## A survey of mean nearest-neighbour distance, ionisation energy and band gap in films with (10-10) faces

Using the unnamed code with PBE, the mean nearest-neighbour distance, ionisation energy and band gap were calculated for 15 films with (10-10) faces, and the results are gathered in the table.

| crystal | crystal structure | film | mean nearest-neighbour distance (Å) | ionisation energy (eV) | band gap (eV) |
|---|---|---|---|---|---|
| HgTe(10-10) | P3_221 | 5.5 Å | 2.893 | 4.328 | 0.2 |
| InN(10-10) | wurtzite | 12.4 Å | 2.133 | 5.134 | 0.2 |
| LiMgP(10-10) | P-62m | 5.7 Å | 2.481 | 3.937 | 0.4 |
| CaLiAs(10-10) | P-62m | 6.2 Å | 2.738 | 3.114 | 0.6 |
| Al3In3Sb2AsP3(10-10) | P31m | 6.3 Å | 2.498 | 5.116 | 0.6 |
| GaCuO2(10-10) | P6_3/mmc | 5.2 Å | 1.878 | 5.068 | 0.6 |
| CdPbTe2(10-10) | R-3m | 6.5 Å | 2.906 | 4.737 | 0.6 |
| SnPb2Te2Se(10-10) | P-3m1 | 7.8 Å | 2.976 | 4.726 | 0.7 |
| AlGa2In3As3P3(10-10) | P31m | 6.2 Å | 2.452 | 5.310 | 0.9 |
| MgZn3Cd2O6(10-10) | P31m | 15.3 Å | 1.997 | 5.740 | 1.0 |
| Ga5InAs3P3(10-10) | P31m | 12.0 Å | 2.407 | 5.154 | 1.3 |
| Al6As5P(10-10) | P31m | 18.1 Å | 2.431 | 5.342 | 1.5 |
| AlP(10-10) | wurtzite | 6.7 Å | 2.315 | 5.765 | 1.9 |
| Al5InN6(10-10) | P31m | 9.6 Å | 1.875 | 6.015 | 2.4 |
| V2Tl4O7(10-10) | P-3m1 | 15.8 Å | 1.998 | 5.747 | 2.7 |

Although MgZn3Cd2O6(10-10) and V2Tl4O7(10-10) are almost identical in ionisation energy (5.740 eV versus 5.747 eV), they differ noticeably in band gap (1.0 eV versus 2.7 eV). Looking down the table, the crystals with a higher ionisation energy mostly show a larger band gap as well.

Still, there are departures from the trend, such as InN(10-10) and CaLiAs(10-10). Here InN(10-10) has the higher ionisation energy, at 5.134 eV against 3.114 eV, while its band gap is smaller, at 0.2 eV against 0.6 eV. Splitting the table helps here: the 3 crystals that contain tellurium average 0.5 eV in band gap, the remaining ones 1.2 eV.